## Volume per atom and density of crystals of space group R3m

For 13 crystals of space group R3m, we worked out the volume per atom and density. The method was vdW-DF-cx, and the program was SIESTA. The table shows the values. The mean atomic mass is not a calculated result. It follows from the formula.

| crystal | mean atomic mass (u) | volume per atom (Å³) | density (g/cm³) |
|---|---|---|---|
| KScH2F2 | 20.7 | 13.66 | 2.513 |
| LiAlBrN | 32.0 | 18.41 | 2.882 |
| Mg4SiPb | 55.4 | 23.99 | 3.836 |
| BeSiAs2 | 46.7 | 19.23 | 4.035 |
| CuGeAsS | 60.8 | 20.51 | 4.922 |
| GaInAs2 | 83.6 | 26.37 | 5.264 |
| CuGeAsSe | 72.5 | 22.43 | 5.369 |
| In5Sb4As | 113.6 | 34.29 | 5.502 |
| CuGeAsTe | 84.7 | 25.24 | 5.571 |
| GaInSbN | 80.1 | 22.17 | 5.997 |
| In2AsN | 79.6 | 21.94 | 6.029 |
| InCuO2 | 52.6 | 13.82 | 6.320 |
| SrTiNi2Bi2 | 111.8 | 22.23 | 8.352 |

Of all the crystals, In5Sb4As has the largest volume per atom (34.29 Å³). KScH2F2 has the smallest volume per atom (13.66 Å³). There is a trend in the table. Crystals with a higher mean atomic mass tend to have a larger volume per atom. GaInSbN and Mg4SiPb go against this trend. The mean atomic mass of GaInSbN is higher (80.1 u against 55.4 u). But its volume per atom is smaller (22.17 Å³ against 23.99 Å³).